### A computational survey of volume per atom, minimum optical phonon frequency and elastic constant C12 in crystals of space group P-6m2

This table collects PET-OMAD-S+D3(BJ) results for the volume per atom, minimum optical phonon frequency and elastic constant C12 of 8 crystals of space group P-6m2. I performed the calculations with UPET 0.3.1.

| crystal | volume per atom (Å³) | min. optical phonon at Γ (cm⁻¹) | C12 (GPa) |
|---|---|---|---|
| AlGa3B4P4N4 | 14.0 | 70.39 | 179 |
| NaVSeS | 16.4 | 57.30 | 48 |
| NaTaSeS | 17.7 | 42.74 | 59 |
| WMoTe2S2 | 19.3 | 37.40 | 50 |
| Ca2BrCl3 | 33.1 | 28.90 | 34 |
| WMo3S8 | 16.3 | 25.46 | 68 |
| AlBAsN | 14.7 | -131.57 | 166 |
| AlB5P6 | 16.4 | -437.86 | 146 |

Across the table, the volume per atom and the elastic constant C12 broadly move in opposite directions. An exception is found for NaTaSeS and NaVSeS: the volume per atom of NaTaSeS is larger (17.7 Å³ against 16.4 Å³), yet its elastic constant C12 is higher (59 GPa against 48 GPa). WMo3S8 and AlB5P6 have nearly the same volume per atom (16.3 Å³ and 16.4 Å³) but clearly different elastic constants C12 (68 GPa and 146 GPa). The mean elastic constant C12 is 164 GPa for the 3 crystals that contain boron and 52 GPa for those that do not.

I report imaginary phonon frequencies in this table as negative numbers. Any such value means that the structure is not stable in the given form.